The table below lists the density, band gap and volume per atom of 16 crystals that contain sulfur, as calculated with optB88-vdW in SIESTA 5.4.2. The column giving the mean atomic mass follows from the formula and therefore carries no computational uncertainty.

| crystal | structure | mean atomic mass (u) | density (g/cm³) | band gap (eV) | volume per atom (Å³) |
|---|---|---|---|---|---|
| Bi4SeS | P-3m1 | 157.8 | 8.40 | 0.0 | 31.21 |
| ZnHgSeS | R3m | 94.3 | 6.40 | 0.0 | 24.46 |
| ScNbPS2 | R3m | 46.6 | 3.94 | 0.0 | 19.62 |
| ZrS | P4/nmm | 61.6 | 5.65 | 0.0 | 18.12 |
| TaCrSe2S2 | P3m1 | 75.8 | 6.35 | 0.0 | 19.83 |
| Ta2CuAgS6 | Cmmm | 72.6 | 6.06 | 0.0 | 19.90 |
| TiSnSe2S2 | P2/m | 64.8 | 4.62 | 0.0 | 23.29 |
| Zr2HfTaS8 | P2/m | 66.5 | 5.07 | 0.0 | 21.80 |
| WMo3S8 | P-6m2 | 60.7 | 5.48 | 0.9 | 18.38 |
| Mg3HgSeS3 | P3m1 | 56.1 | 3.71 | 0.9 | 25.10 |
| W2Se3S | P2_1/m | 106.1 | 8.46 | 0.9 | 20.83 |
| CdAg2HgAs2S6 | P1 | 72.6 | 5.28 | 1.1 | 22.82 |
| SiS2 | Cc | 30.7 | 2.21 | 2.5 | 23.09 |
| MgZnS2 | P-4m2 | 38.5 | 2.91 | 2.6 | 21.96 |
| Li6SeS2 | I4/mmm | 20.5 | 2.05 | 3.4 | 16.65 |
| MgS | zinc blende | 28.2 | 2.00 | 3.4 | 23.41 |

No consistent relation between the mean atomic mass and the volume per atom can be seen in these data. At the upper end of the volume per atom values stands Bi4SeS, with 31.21 Å³. At the lower end stands Li6SeS2, with 16.65 Å³.